### Substitution energy and distance to the site's neighbours of bismuth-doped crystals that contain tellurium

This table holds the substitution energy and distance to the site's neighbours that I calculated for 10 bismuth-doped crystals that contain tellurium. The calculations were done with PET-MAD-S 1.6 in UPET.

```
crystal     crystal structure                                                                 defect  substitution energy (eV)  mean distance to neighbours (Å)
SnPbTe2                P4/mmm                                             Bi-doped, cell of 32 atoms                      1.08                             3.20
TaTe4                    Cccm                                             Bi-doped, cell of 30 atoms                      1.88                             3.15
SnPb2TeS2                P3m1                                             Bi-doped, cell of 24 atoms                      2.06                             3.15
CdTe                       C2  Bi-doped, −1.5% biaxial strain in the (10-10) plane, cell of 24 atoms                      1.27                             3.08
Hf3TiTe8                    –                                      Bi-doped, sheet, cell of 36 atoms                      1.91                             3.06
GaIn3GeTe5               Imm2                                             Bi-doped, cell of 30 atoms                      0.74                             3.03
ZnCdHgTe3                P3m1   Bi-doped, −2.4% biaxial strain in the (0001) plane, cell of 24 atoms                      0.83                             3.01
Ge3TeSeS                   Cm  Bi-doped, −1.5% biaxial strain in the (11-20) plane, cell of 24 atoms                      0.22                             3.01
Pb5TeSeS3                 R3m                                             Bi-doped, cell of 40 atoms                      1.08                             2.88
PtTeSe                   P3m1                                             Bi-doped, cell of 27 atoms                      0.13                             2.77
```

The largest value of distance to the site's neighbours in this set, 3.20 Å, is that of Bi-doped SnPbTe2. The smallest, 2.77 Å, is that of Bi-doped PtTeSe. As a rule, the distance to the site's neighbours is larger where the substitution energy is higher, though not in every case. This does not hold for Bi-doped Hf3TiTe8 and Bi-doped SnPbTe2. Although Bi-doped Hf3TiTe8 has the higher substitution energy (1.91 eV against 1.08 eV), its distance to the site's neighbours of 3.06 Å is smaller than that of Bi-doped SnPbTe2, 3.20 Å. Another exception concerns Bi-doped Pb5TeSeS3 and Bi-doped GaIn3GeTe5: Bi-doped Pb5TeSeS3 has the higher substitution energy (1.08 eV against 0.74 eV), yet its distance to the site's neighbours is smaller than that of Bi-doped GaIn3GeTe5 (2.88 Å against 3.03 Å). The mean distance to the site's neighbours is 2.89 Å for the 3 crystals that contain selenium and 3.10 Å for those that do not. Here every defect is neutral, and the energies count atoms as exchanged with the pure elements.